### Calculated minimum optical phonon frequency, elastic constant C33 and maximum zone-centre phonon frequency without LO shift for crystals of space group P4/mmm

The table below covers 9 crystals of space group P4/mmm and gives the minimum optical phonon frequency, elastic constant C33 and maximum zone-centre phonon frequency without LO shift of each. PET-OMat-S calculations in UPET 0.3.1 supply every value.

| crystal | min. optical phonon at Γ (cm⁻¹) | C33 (GPa) | max. phonon at Γ, no LO shift (cm⁻¹) |
|---|---|---|---|
| NaHgCl2 | 53 | 37.78 | 149.1 |
| NaAuCl2 | 35 | 56.02 | 217.8 |
| GaInSb2 | -34 | 110.84 | 145.5 |
| ZnTlPt2 | 38 | 139.33 | 192.8 |
| Zn2CrFe | 164 | 143.64 | 240.5 |
| Mn6PtIrN2 | 72 | 183.07 | 582.5 |
| Al3Cu2Ir | 97 | 195.82 | 361.5 |
| ScVPb2O6 | -412 | 260.75 | 704.1 |
| ScGaN2 | 93 | 312.77 | 536.8 |

At 312.77 GPa, the elastic constant C33 of ScGaN2 is the highest in the table. NaHgCl2 sits at the other end with 37.78 GPa. In most cases, a crystal whose maximum zone-centre phonon frequency without LO shift is higher also has a higher elastic constant C33. The tendency does not hold for NaHgCl2 and GaInSb2. Although NaHgCl2 has a higher maximum zone-centre phonon frequency without LO shift (149.1 cm⁻¹, against 145.5 cm⁻¹ for GaInSb2), its elastic constant C33 of 37.78 GPa is lower than the 110.84 GPa of GaInSb2. Read each negative frequency in the table as an imaginary one. It indicates that the structure is not stable in this form.